In this section I turn to 12 crystals of space group I-42d. Their lattice parameter c and formation energy, as listed below, come from calculations with r2SCAN+D4 that I carried out in the unnamed plane-wave code.

```
crystal   c (Å)  formation energy (eV/atom)
AlGaBi2  12.673                        0.01
Hg2SeS   12.048                       −0.25
In2AsP   11.965                       −0.37
Cd2SeS   11.953                       −0.80
InAgSe2  11.821                       −0.52
Ga2SiS   11.189                       −0.36
Zn2SeS   11.003                       −0.94
GaAlP2   10.898                       −0.63
LiGaSe2  10.797                       −1.05
GaAuS2   10.541                       −0.50
AgGaS2   10.331                       −0.69
LiGaS2   10.247                       −1.25
```

The largest lattice parameter c in the table belongs to AlGaBi2 and the smallest to LiGaS2. On the whole, crystals with a higher formation energy also have a larger lattice parameter c, although the rule is not without exceptions. Consider GaAuS2 and Cd2SeS. The formation energy is −0.50 eV/atom for GaAuS2 and −0.80 eV/atom for Cd2SeS, so GaAuS2 has the higher formation energy. Its lattice parameter c, however, is smaller: 10.541 Å, as against 11.953 Å. The mean lattice parameter c is 10.954 Å for the 7 crystals that contain gallium and 11.758 Å for all the others. In the series Zn2SeS 11.003 Å, Cd2SeS 11.953 Å, Hg2SeS 12.048 Å, where only one element changes, passing down a group of the periodic table, the lattice parameter c rises at each step.